Computed effective hole mass, effective electron mass and mean nearest-neighbour distance for a set of crystals that contain copper

Calculations with PBEsol+U in VASP provided the effective hole mass, effective electron mass and mean nearest-neighbour distance of 6 crystals that contain copper, which are presented in the following table.

```
crystal,structure,hole mass (mₑ),electron mass (mₑ),mean nearest-neighbour distance (Å)
GaCuSeS,Cc,0.264,0.106,2.3053
Mg2AlCuTe4,I-42m,0.333,0.148,2.6458
AlCuAsCl,R3m,0.294,0.209,2.3257
Al2CuAuS4,I-4,0.788,0.194,2.2927
MgZnAlCuTe4,I-4,0.343,0.131,2.6166
Zn2AlCuTe4,I-42m,0.293,0.112,2.5829
```

Of all entries, Mg2AlCuTe4 has the largest mean nearest-neighbour distance and Al2CuAuS4 the smallest mean nearest-neighbour distance, at 2.6458 Å and 2.2927 Å respectively. The data do not indicate a systematic dependence of the effective electron mass on the mean nearest-neighbour distance. Although GaCuSeS and Al2CuAuS4 are close in mean nearest-neighbour distance, at 2.3053 Å and 2.2927 Å, their effective electron mass differs markedly, being 0.106 mₑ and 0.194 mₑ respectively.